This entry covers 12 crystals of space group Cm. Their band gap, effective electron mass and effective hole mass come from r2SCAN calculations run in VASP.

| crystal | band gap (eV) | electron mass (mₑ) | hole mass (mₑ) |
|---|---|---|---|
| AlIn5P6 | 1.390 | 0.10 | 0.228 |
| Al3Ga3SbAs5 | 0.920 | 0.12 | 0.194 |
| Ge2Bi2Te4S | 0.583 | 0.16 | 0.336 |
| Al4As2PN | 0.398 | 0.23 | 0.374 |
| Al4PN3 | 0.802 | 0.28 | 0.401 |
| Y3Sc2InN6 | 0.895 | 0.29 | 0.415 |
| Al3InBP5 | 1.158 | 0.43 | 0.336 |
| MgHg7O8 | 0.380 | 0.43 | 1.685 |
| ZrHfSN2 | 1.283 | 0.60 | 0.492 |
| Sc2Sn2Se5 | 0.728 | 0.86 | 0.541 |
| NbVMoO8 | 1.304 | 1.21 | 2.081 |
| LiZrTiBiO6 | 3.223 | 2.22 | 1.839 |

The largest effective hole mass belongs to NbVMoO8, and the smallest to Al3Ga3SbAs5. A larger effective hole mass tends to come with a larger effective electron mass in this table.

It does not hold for Al4PN3 and Al3InBP5. Here the crystal with the larger effective hole mass, Al4PN3 (0.401 mₑ against 0.336 mₑ), is also the one whose effective electron mass is smaller (0.28 mₑ against 0.43 mₑ). On average, the effective hole mass comes to 1.868 mₑ for the 3 crystals that contain oxygen and to 0.369 mₑ for the remaining ones.